The following 15 bismuth-doped crystals were calculated with PET-OMat-S+D3(BJ), using UPET. For each crystal the table shows the change in volume per atom and distance to the site's neighbours.

```
crystal	crystal structure	defect	change in volume (%)	mean distance to neighbours (Å)
Te	P3_221	Bi-doped, +1% biaxial strain in the (0001) plane, cell of 27 atoms	0.0	3.0395
ZrTiS4	P-3m1	Bi-doped, cell of 24 atoms	4.8	2.6676
Sn4SeS7	Pm	Bi-doped, cell of 24 atoms	1.1	2.7360
Ga2TeSe	P3m1	Bi-doped, cell of 32 atoms	-0.1	2.7212
ZnHgSeS	P3m1	Bi-doped, cell of 36 atoms	3.1	2.7914
GaS	P6_3mc	Bi-doped, cell of 48 atoms	2.6	2.6980
Si3N4	P6_3/m	Bi-doped, cell of 28 atoms	5.8	2.1161
Si3Ge3N8	P-6	Bi-doped, cell of 28 atoms	3.7	2.1329
HfSe2	CdI2 type	Bi-doped, cell of 27 atoms	2.3	2.8628
ZrS2	CdI2 type	Bi-doped, cell of 27 atoms	2.2	2.7325
WSe2	P6_3/mmc	Bi-doped, cell of 24 atoms	2.1	2.8484
Mg2Sn3O8	P6_3mc	Bi-doped, cell of 26 atoms	5.0	2.2633
Sb2Te2S	R3m	Bi-doped, cell of 35 atoms	-0.5	3.1333
TiSnF8	Cmmm	Bi-doped, cell of 40 atoms	5.2	2.1688
PbO2	Pa-3	Bi-doped, cell of 48 atoms	0.2	2.1726
```

Crystals with a larger change in volume per atom mostly have a smaller distance to the site's neighbours, though this is a tendency and not a strict rule. Compare Bi-doped ZnHgSeS with Bi-doped PbO2. Although Bi-doped ZnHgSeS has the larger change in volume per atom (3.1 % versus 0.2 %), its distance to the site's neighbours of 2.7914 Å is larger than the 2.1726 Å of Bi-doped PbO2.